Calculated values of the distance to the site's neighbours and substitution energy are reported for 15 point defects in crystals that contain selenium. All calculations were performed with VASP at the r2SCAN level.

<table>
<tr><th>crystal</th><th>crystal structure</th><th>defect</th><th>mean distance to neighbours (Å)</th><th>substitution energy (eV)</th></tr>
<tr><td>PbSe2</td><td>I4/mcm</td><td>S-doped, cell of 24 atoms</td><td>2.24</td><td>0.057</td></tr>
<tr><td>Cd2TeSe</td><td>R3m</td><td>P-doped, cell of 28 atoms</td><td>2.51</td><td>2.055</td></tr>
<tr><td>Be4Te3Se</td><td>P-43m</td><td>Bi-doped, cell of 32 atoms</td><td>2.49</td><td>2.588</td></tr>
<tr><td>Bi2SeO2</td><td>I4/mmm</td><td>Ta-doped, cell of 25 atoms</td><td>1.94</td><td>-2.502</td></tr>
<tr><td>TlBiSeS</td><td>R3m</td><td>Pt-doped, cell of 28 atoms</td><td>2.80</td><td>2.048</td></tr>
<tr><td>MgHgTeSe</td><td>R3m</td><td>I-doped, cell of 32 atoms</td><td>3.10</td><td>0.096</td></tr>
<tr><td>ZrSe2</td><td>P2_1/c</td><td>As-doped, cell of 24 atoms</td><td>2.78</td><td>1.936</td></tr>
<tr><td>MgSe</td><td>wurtzite</td><td>S-doped, cell of 36 atoms</td><td>2.47</td><td>-0.330</td></tr>
<tr><td>NaMo3Se3</td><td>P6_3/m</td><td>Li-doped, cell of 28 atoms</td><td>3.42</td><td>0.367</td></tr>
<tr><td>Cd3Hg3Se4S2</td><td>P3m1</td><td>Br-doped, cell of 36 atoms</td><td>3.01</td><td>-0.066</td></tr>
<tr><td>Mg2Zn4Se3S3</td><td>P3m1</td><td>Ga-doped, cell of 36 atoms</td><td>2.54</td><td>1.542</td></tr>
<tr><td>Mg2Cd4TeSe5</td><td>P3m1</td><td>Al-doped, cell of 48 atoms</td><td>2.54</td><td>2.287</td></tr>
<tr><td>InCuSe2</td><td>I-42d</td><td>Pt-doped, cell of 32 atoms</td><td>2.48</td><td>1.530</td></tr>
<tr><td>AlCdAsSe</td><td>R3m</td><td>Sn-doped, cell of 28 atoms</td><td>2.72</td><td>1.966</td></tr>
<tr><td>Sb4Te5Se</td><td>P-1</td><td>Bi-doped, cell of 30 atoms</td><td>3.09</td><td>-0.353</td></tr>
</table>

A clear connection between distance to the site's neighbours and substitution energy cannot be established from these data. The distances to the site's neighbours range from 1.94 Å for Ta-doped Bi2SeO2 to 3.42 Å for Li-doped NaMo3Se3. A close match in distance to the site's neighbours between Bi-doped Be4Te3Se (2.49 Å) and S-doped MgSe (2.47 Å) is not reflected in the substitution energy, which amounts to 2.588 eV and -0.330 eV, respectively.

The defect energies are calculated for neutral defects, with atoms exchanged with the pure elements.